This table reports calculated volume per atom and Poisson's ratio for 15 crystals of space group Cm. The calculations used SevenNet-l3i5 in SevenNet. The mean atomic mass follows from the formula alone and was not calculated.

| crystal | volume per atom (Å³) | Poisson's ratio | mean atomic mass (u) |
|---|---|---|---|
| B6PN5 | 6.679 | 0.24 | 14 |
| Al6PN5 | 11.853 | 0.29 | 22 |
| Sc3Zn2GaO8 | 12.122 | 0.33 | 33 |
| Al3BiO6 | 12.164 | 0.35 | 39 |
| Zn3CuO4 | 12.300 | 0.40 | 40 |
| AlB5P6 | 12.673 | 0.28 | 22 |
| Ga6PN5 | 12.862 | 0.29 | 43 |
| Zn4CdCuO6 | 13.043 | 0.39 | 44 |
| WSiGe | 14.500 | 0.30 | 95 |
| TaWMoAsP2 | 15.735 | 0.32 | 100 |
| HfGeN2O | 16.039 | 0.29 | 59 |
| Ga5AsP4 | 21.326 | 0.27 | 55 |
| Sc2GaInS6 | 22.314 | 0.28 | 47 |
| GaInBiP | 29.506 | 0.32 | 106 |
| Zn3Cd2Te3Se2 | 29.590 | 0.33 | 96 |

The table reveals no consistent connection between Poisson's ratio and mean atomic mass. A mean Poisson's ratio of 0.36 is found for the 4 crystals that contain zinc, against 0.29 for the rest.